**Calculated mean nearest-neighbour distance and surface energy for films with (001) faces**

Calculated with MACE-MPA-0 in MACE 0.3.16, the mean nearest-neighbour distance and surface energy of 16 films with (001) faces are listed here.

```
crystal,crystal structure,film,mean nearest-neighbour distance (Å),surface energy (J/m²)
AgCl(001),rock salt,8.2 Å,2.79,0.2
AlGaO3(001),C2/m,22.2 Å,1.81,1.1
SiO2(001),C2/c,10.3 Å,1.59,1.9
LaBiO4(001),C2/c,4.1 Å,2.19,0.6
ScTaO4(001),P2/c,10.3 Å,1.94,1.2
Co(001),fcc,12.3 Å,2.45,2.6
TaAlO4(001),C2/m,6.1 Å,1.87,0.7
Al4GeO8(001),C2/m,15.1 Å,1.80,1.3
CoRu(001),P2/m,6.4 Å,2.53,2.2
FeSi(001),P2_13,4.5 Å,2.26,2.0
ScAlO3(001),Pnma,7.5 Å,1.92,1.6
Ba2SnO4(001),I4/mmm,20.2 Å,2.28,0.5
AgReO4(001),I4_1/a,11.6 Å,1.87,0.3
NiSi(001),P2_13,4.5 Å,2.30,1.2
CrB(001),Cmcm,7.2 Å,1.93,3.6
Mg2Ag5(001),C2/m,6.6 Å,2.85,0.9
```

Across these crystals, surface energy and mean nearest-neighbour distance appear unrelated.